# Crystals that contain tungsten, with calculated volume per atom and formation energy

The table lists volume per atom and formation energy for 11 crystals that contain tungsten. All values were calculated with PBEsol in VASP.

| crystal | structure | volume per atom (Å³) | formation energy (eV/atom) |
|---|---|---|---|
| WS3 | Cmce | 24.49 | -0.3424 |
| WS2O | P6/mmm | 22.60 | -0.7736 |
| Ta2WMo2 | C2/m | 16.21 | -0.1036 |
| TiWSi2Ge2 | C2 | 14.39 | -0.3546 |
| Rh2WMo | P4/mmm | 14.36 | -0.1960 |
| WMoS2O2 | Cmmm | 14.08 | -1.1390 |
| Ta2WSi6 | C222 | 13.98 | -0.5073 |
| W6P5N | P-62m | 13.63 | -0.3356 |
| WMoO5 | Amm2 | 13.11 | -2.0892 |
| AlWCN | P3m1 | 11.75 | -0.2653 |
| RuWN2 | R-3m | 9.75 | 0.2865 |

WS3 has the largest volume per atom in the table, 24.49 Å³. RuWN2 has the smallest volume per atom, 9.75 Å³. No clear trend connects volume per atom with formation energy for these crystals. The mean volume per atom is 20.39 Å³ over the 3 crystals that contain sulfur. Over the others it is 13.40 Å³.